Calculated density and mean nearest-neighbour distance (method MACE-MPA-0, code MACE) are tabulated for 18 crystals that contain bismuth. Unlike the other columns, the mean atomic mass does not come from the calculations but from the formula.

| crystal | structure | density (g/cm³) | mean atomic mass (u) | mean nearest-neighbour distance (Å) |
|---|---|---|---|---|
| La3GdPt4Bi4 | P-43m | 11.07 | 183 | 2.97 |
| In4Bi3Sb | P-43m | 6.52 | 151 | 2.90 |
| Ba4BiSb | I4mm | 5.46 | 147 | 3.60 |
| BaMn2Bi2 | I4/mmm | 7.88 | 133 | 2.96 |
| Ni2AuBi | F-43m | 12.66 | 131 | 2.81 |
| Cs4Bi3Cl3 | Cm | 4.16 | 126 | 3.24 |
| K3In3Bi2 | P-6m2 | 4.76 | 110 | 3.35 |
| CuAuBi2S4 | Pm | 7.14 | 101 | 2.49 |
| BiSbS3 | Pmc2_1 | 5.33 | 85 | 2.60 |
| AlNi6Bi | Pmm2 | 9.67 | 74 | 2.51 |
| Na2Mn2BiAs | P4mm | 5.22 | 73 | 2.80 |
| FeRuBi2O6 | Pmm2 | 7.62 | 67 | 2.00 |
| TiFeBi2O6 | Amm2 | 6.41 | 62 | 1.95 |
| Ba2BiPO6 | Fm-3m | 7.21 | 61 | 2.07 |
| K4Bi2O5 | Amm2 | 4.29 | 59 | 2.33 |
| LiSn2BiO6 | R3 | 7.03 | 55 | 2.11 |
| Li12Bi3Sb | Pm-3m | 4.64 | 52 | 2.88 |
| YAl2BiO6 | I-42m | 6.90 | 45 | 2.01 |

- The mean nearest-neighbour distance follows the mean atomic mass in most cases: a higher mean atomic mass, a larger mean nearest-neighbour distance.
- Compare CuAuBi2S4 and Li12Bi3Sb: mean atomic mass 101 u and 52 u, mean nearest-neighbour distance 2.49 Å and 2.88 Å. Despite the higher mean atomic mass, CuAuBi2S4 has the smaller mean nearest-neighbour distance.
- In4Bi3Sb and K3In3Bi2 also depart from the trend. The mean atomic mass of In4Bi3Sb is higher, 151 u compared with 110 u, but its mean nearest-neighbour distance of 2.90 Å is smaller than the 3.35 Å of K3In3Bi2.
- In the table, TiFeBi2O6 has the smallest mean nearest-neighbour distance, 1.95 Å, and Ba4BiSb the largest, 3.60 Å.